Volume per atom and elastic constant C33 in crystals that contain zinc, calculated values

Values of volume per atom and elastic constant C33 for 10 crystals that contain zinc. They were calculated in GPAW with PBEsol. The calculations say nothing about whether all these crystals can be made. Several are hypothetical.

| crystal | structure | volume per atom (Å³) | C33 (GPa) |
|---|---|---|---|
| HfZn2SnO6 | R3 | 11.4 | 253.11 |
| Mg2ZnCdO4 | P4/mmm | 10.6 | 256.15 |
| ZnO | wurtzite | 11.8 | 215.80 |
| MgZnSe2 | P-6m2 | 23.1 | 77.57 |
| ZnCdSe2 | P3m1 | 25.1 | 106.57 |
| Zn2TeS | R3m | 23.3 | 116.05 |
| ZnCdSe2 | P-4m2 | 25.0 | 77.98 |
| BaSrZnAs2 | P3m1 | 28.4 | 42.77 |
| ZnHg2Te3 | I-4m2 | 32.1 | 57.72 |
| Zn2HgTeS2 | P3m1 | 23.8 | 115.71 |

Volume per atom ranges from 10.6 Å³ for Mg2ZnCdO4 to 32.1 Å³ for ZnHg2Te3. The elastic constant C33 mostly runs against the volume per atom. A larger volume per atom tends to mean a lower elastic constant C33. ZnCdSe2 (P3m1) goes against this: its volume per atom is larger than that of MgZnSe2 (25.1 Å³ against 23.1 Å³), yet its elastic constant C33 is higher (106.57 GPa against 77.57 GPa). The 3 crystals that contain oxygen have a mean volume per atom of 11.3 Å³. The others have a mean volume per atom of 25.8 Å³.